Maximum gap near the Fermi level, maximum shift of a host atom and defect formation energy of point defects in crystals that contain silver

This table lists the maximum gap near the Fermi level, maximum shift of a host atom and defect formation energy of 9 point defects in crystals that contain silver. We calculate all values with r2SCAN+D3(BJ)-ATM in the unnamed code.

| crystal | crystal structure | defect | max. gap near the Fermi level (eV) | max. shift of a host atom (Å) | defect formation energy (eV) |
|---|---|---|---|---|---|
| AgCNO | Cmcm | N vacancy, cell of 31 atoms | 1.78 | 1.6 | −0.770 |
| AgCl | rock salt | Li interstitial, cell of 33 atoms | 1.22 | 0.8 | −0.573 |
| CuAgBr2 | P-4m2 | Ag vacancy, cell of 31 atoms | 1.12 | 0.2 | −0.198 |
| In5AgSe4S4 | P-42m | S-on-Se antisite, cell of 28 atoms | 0.67 | 0.1 | −0.181 |
| InAgGeSe4 | I-4 | Ag vacancy, cell of 34 atoms | 1.46 | 0.2 | 1.305 |
| SrAgBiSe3 | P2_1/m | Se vacancy (next to 1 Ag, 2 Bi and 3 Sr), cell of 23 atoms | 1.37 | 0.6 | 2.186 |
| Ga2Ag2Te3S | C2 | Ga vacancy, cell of 31 atoms | 0.95 | 0.3 | 2.943 |
| In2CuAgS4 | P-4m2 | In vacancy, cell of 31 atoms | 0.67 | 0.3 | 3.908 |
| ScZrAgSe4 | Imma | Sc vacancy, cell of 27 atoms | 0.58 | 0.2 | 7.331 |

As a rule, though not without exceptions, the maximum gap near the Fermi level is smaller where the defect formation energy is higher. Compare the Ag vacancy in InAgGeSe4 with the Li interstitial in AgCl: the Ag vacancy in InAgGeSe4 has a higher defect formation energy (1.305 eV against −0.573 eV), and still its maximum gap near the Fermi level is larger (1.46 eV against 1.22 eV).

The Se vacancy in SrAgBiSe3 also breaks the tendency: its defect formation energy of 2.186 eV is higher than the −0.198 eV of the Ag vacancy in CuAgBr2, yet its maximum gap near the Fermi level of 1.37 eV is larger than the 1.12 eV of the Ag vacancy in CuAgBr2. The defect formation energy ranges from −0.770 eV for the N vacancy in AgCNO to 7.331 eV for the Sc vacancy in ScZrAgSe4.